Calculated minimum direct gap, mean nearest-neighbour distance and surface energy of films with (11-20) faces

Unnamed-code calculations at the HSE06 level were carried out for 11 films with (11-20) faces, and the resulting minimum direct gap, mean nearest-neighbour distance and surface energy are tabulated below.

```
crystal             crystal structure    film  minimum direct gap (eV)  mean nearest-neighbour distance (Å)  surface energy (J/m²)
BaAgP(11-20)                 P6_3/mmc  11.1 Å                      0.8                               2.7588                  0.786
Mg3N2(11-20)                     R-3c   5.4 Å                      1.0                               2.0119                  1.605
ScInSe2(11-20)                    R3m   7.6 Å                      1.5                               2.6382                  0.436
In2S3(11-20)                     R-3c   6.6 Å                      1.9                               2.4906                  0.422
Mg2CdHgTe4(11-20)                P3m1  11.4 Å                      2.1                               2.7702                  0.228
In2O3(11-20)                     R-3c   5.5 Å                      2.2                               2.0703                  1.321
Zn2BeTeSe2(11-20)                P3m1   6.0 Å                      2.9                               2.3278                  0.400
CsIBr2(11-20)                    R-3m   9.6 Å                      2.9                               2.9670                  0.054
Mg2Zn3TeSe4(11-20)                R3m   6.2 Å                      3.0                               2.4742                  0.354
Zn2Cd3Te3S2(11-20)                R3m   4.3 Å                      3.1                               2.5034                  0.142
CaSnO3(11-20)                     R-3   5.5 Å                      4.0                               2.0456                  1.135
```

Crystals with a higher surface energy tend to have a smaller mean nearest-neighbour distance. An exception is formed by BaAgP(11-20) and Mg2Zn3TeSe4(11-20): the surface energy of BaAgP(11-20) (0.786 J/m²) is higher than that of Mg2Zn3TeSe4(11-20) (0.354 J/m²), yet its mean nearest-neighbour distance (2.7588 Å) is larger than that of Mg2Zn3TeSe4(11-20) (2.4742 Å).

A further exception is given by ScInSe2(11-20) and Zn2BeTeSe2(11-20). The surface energy of ScInSe2(11-20) (0.436 J/m²) is higher than that of Zn2BeTeSe2(11-20) (0.400 J/m²), yet the mean nearest-neighbour distance of ScInSe2(11-20) (2.6382 Å) is larger than that of Zn2BeTeSe2(11-20) (2.3278 Å). Among the crystals listed, CsIBr2(11-20) has the largest mean nearest-neighbour distance, at 2.9670 Å, and Mg3N2(11-20) the smallest, at 2.0119 Å.